Table of density and volume per atom for crystals that contain cadmium

This table holds calculated density and volume per atom for 10 crystals that contain cadmium, obtained with PBE in VASP. The mean atomic mass followed directly from the chemical formula.

```
crystal                    density (g/cm³)  mean atomic mass (u)  volume per atom (Å³)
Zn3CdO (Cmmm)                         5.84                    65                  18.5
Zn2Be3Cd2Hg3S10 (P1)                  5.12                    65                  21.2
Sr3CdF2 (P6/mmm)                      4.49                    69                  25.5
InCdI3 (cubic perovskite)             4.75                   122                  42.5
Mg4CdS3 (Pm-3m)                       3.18                    38                  19.9
Cd3I2 (P-3m1)                         4.62                   118                  42.5
Cd2I (cubic Laves)                    6.59                   117                  29.5
MgCd2O3 (Cmc2_1)                      5.42                    50                  15.2
CdO3 (ReO3 type)                      3.66                    40                  18.2
Cd3F (Cu3Au type)                     7.10                    89                  20.8
```

- Across the table, the 3 crystals that contain iodine had a mean volume per atom of 38.2 Å³, and the others one of 19.9 Å³.
- Where the volume per atom was larger, the mean atomic mass was usually higher too.
- A counterexample was Mg4CdS3 compared with MgCd2O3. Its volume per atom of 19.9 Å³ exceeded the 15.2 Å³ of MgCd2O3, but its mean atomic mass of 38 u was lower than the 50 u of MgCd2O3.

Volumes from PBE are usually a little larger than measured ones, which makes the densities slightly too low.